**Table of energy above the bulk, density of states near the Fermi level, band gap and mean nearest-neighbour distance, single layers**

The table below lists the energy above the bulk, density of states near the Fermi level, band gap and mean nearest-neighbour distance of 14 single layers, calculated with rev-vdW-DF2 in VASP.

| crystal | energy above the bulk (J/m²) | DOS within 0.2 eV of the Fermi level (states/eV per atom) | band gap (eV) | mean nearest-neighbour distance (Å) |
|---|---|---|---|---|
| TiSnSe2S2 | 0.30 | 0.211 | 0.0 | 2.5106 |
| HfTeSe | 0.34 | 0.255 | 0.0 | 2.7412 |
| AlCuPBr | 0.36 | 0.506 | 0.0 | 2.3506 |
| HfVSe4 | 0.37 | 0.458 | 0.0 | 2.5588 |
| PdBr2 | 0.37 | 2.105 | 0.0 | 2.6374 |
| Ti2Te2C | 0.38 | 0.875 | 0.0 | 2.3777 |
| FeS | 0.39 | 0.512 | 0.0 | 2.1658 |
| ReWS4 | 0.41 | 0.499 | 0.0 | 2.3996 |
| ReWMoS6 | 0.41 | 0.532 | 0.0 | 2.3920 |
| VWS4 | 0.42 | 0.531 | 0.0 | 2.3666 |
| CuO2 | 0.48 | 1.603 | 0.0 | 1.9291 |
| Fe2PBr | 0.50 | 0.689 | 0.0 | 2.3612 |
| Si4SnPbC4 | 0.52 | 0.178 | 0.0 | 2.0281 |
| GePbTeC | 0.52 | 0.236 | 0.0 | 2.2800 |

A similar mean nearest-neighbour distance does not imply a similar energy above the bulk: ReWMoS6 (2.3920 Å) and Fe2PBr (2.3612 Å) have values of the energy above the bulk of 0.41 J/m² and 0.50 J/m². A larger mean nearest-neighbour distance generally goes together with a lower energy above the bulk in this table.

Comparing ReWS4 with AlCuPBr gives a counterexample. The mean nearest-neighbour distance is larger for ReWS4 (2.3996 Å against 2.3506 Å), while the energy above the bulk is higher (0.41 J/m² against 0.36 J/m²). The same departure is seen for VWS4 relative to FeS. Although VWS4 has the larger mean nearest-neighbour distance (2.3666 Å against 2.1658 Å for FeS), its energy above the bulk, 0.42 J/m², is higher than that of FeS, which is 0.39 J/m². Taking the 3 crystals that contain selenium as a group gives a mean energy above the bulk of 0.34 J/m², compared with 0.43 J/m² for the rest of the table.